# Boron-doped crystals, change in volume per atom, distance to the site's neighbours and maximum atomic spin moment from calculation

We report calculated change in volume per atom, distance to the site's neighbours and maximum atomic spin moment for 11 boron-doped crystals. Calculations used PBEsol in Quantum ESPRESSO.

| crystal | crystal structure | defect | change in volume (%) | mean distance to neighbours (Å) | max. spin moment of an atom (μB) |
|---|---|---|---|---|---|
| Hf2GeO6 | C222 | B-doped, cell of 36 atoms | -5.17 | 1.46 | 0.151 |
| HfSiO4 | F-43m | B-doped, cell of 24 atoms | -3.68 | 1.46 | 0.141 |
| SiO2 | Fddd | B-doped, cell of 36 atoms | -2.97 | 1.46 | 0.174 |
| Na2GeO3 | Cmc2_1 | B-doped, cell of 36 atoms | -2.85 | 1.49 | 0.320 |
| Si3N4 | I-43d | B-doped, cell of 28 atoms | -2.58 | 1.60 | 0.064 |
| Si3Sn3N8 | Pm | B-doped, cell of 28 atoms | -2.55 | 1.63 | 0.147 |
| Si2GeN4 | I-42d | B-doped, cell of 28 atoms | -2.55 | 1.60 | 0.078 |
| FeCo | CsCl type | B-doped, cell of 32 atoms | -2.14 | 2.28 | 2.664 |
| HfSi2SnO8 | I-4m2 | B-doped, cell of 36 atoms | -1.26 | 1.49 | 0.156 |
| CrN | I4/mmm | B-doped, cell of 32 atoms | -0.03 | 2.02 | 1.863 |
| Ti3CrN4 | P4/mmm | B-doped, cell of 32 atoms | 1.11 | 2.13 | 1.903 |

A larger change in volume per atom is mostly accompanied by a larger distance to the site's neighbours. Compared with B-doped Si3Sn3N8, B-doped HfSi2SnO8 has a larger change in volume per atom (-1.26 % against -2.55 %), while its distance to the site's neighbours is smaller (1.49 Å against 1.63 Å).